## Point defects in crystals that contain aluminium, calculated distance to the site's neighbours and change in volume per atom

Each row gives distance to the site's neighbours and change in volume per atom for one of 14 point defects in crystals that contain aluminium. The values come from PBE calculations in VASP 6.6.1.

```
crystal     crystal structure                      defect  mean distance to neighbours (Å)  change in volume (%)
HfAl                   P4/mmm                      25% Nb                           2.9567                  -2.9
BaMg2Al2                   Cm  Si-doped, cell of 30 atoms                           2.7745                  -1.1
AlGaInBP4                  Pm  Cd-doped, cell of 32 atoms                           2.4680                  -0.8
Al4CuPt                  Cmme  Fe-doped, cell of 36 atoms                           2.9844                  -0.5
AlGaInP3                 P3m1  Zn-doped, cell of 24 atoms                           2.4070                  -0.5
Al2SbAs                  P3m1  Sn-doped, cell of 36 atoms                           2.6354                  -0.1
ZrAl3                  I4/mmm  Hg-doped, cell of 36 atoms                           2.9716                   0.9
AlInSbP                  Pmm2  Pb-doped, cell of 32 atoms                           2.8541                   1.3
Mn4Al11                   P-1  Mo-doped, cell of 30 atoms                           2.6776                   2.2
AlCo                CsCl type                    12.5% Ru                           2.5067                   2.4
Al4C3                    R-3m  Cd-doped, cell of 28 atoms                           2.1288                   2.7
Al5Ga2InN8              P-42m  Cd-doped, cell of 32 atoms                           2.1825                   2.9
K2LiAlH6                 R-3m  Na-doped, cell of 40 atoms                           2.2116                   3.5
AlB3N4                  P-4m2                    16.7% Hg                           2.0668                  16.7
```

Fe-doped Al4CuPt has the largest distance to the site's neighbours in the table, at 2.9844 Å. AlB3N4 with 16.7% Hg has the smallest, at 2.0668 Å. The change in volume per atom and the distance to the site's neighbours tend to move in opposite directions in this table.

The tendency does not hold for Pb-doped AlInSbP and Cd-doped AlGaInBP4. Here Pb-doped AlInSbP has the larger change in volume per atom, 1.3 % against -0.8 %, but a larger distance to the site's neighbours, 2.8541 Å against 2.4680 Å. Mo-doped Mn4Al11 is another exception. It has the larger change in volume per atom (2.2 % against -0.5 % for Zn-doped AlGaInP3), but its distance to the site's neighbours is larger: 2.6776 Å against 2.4070 Å.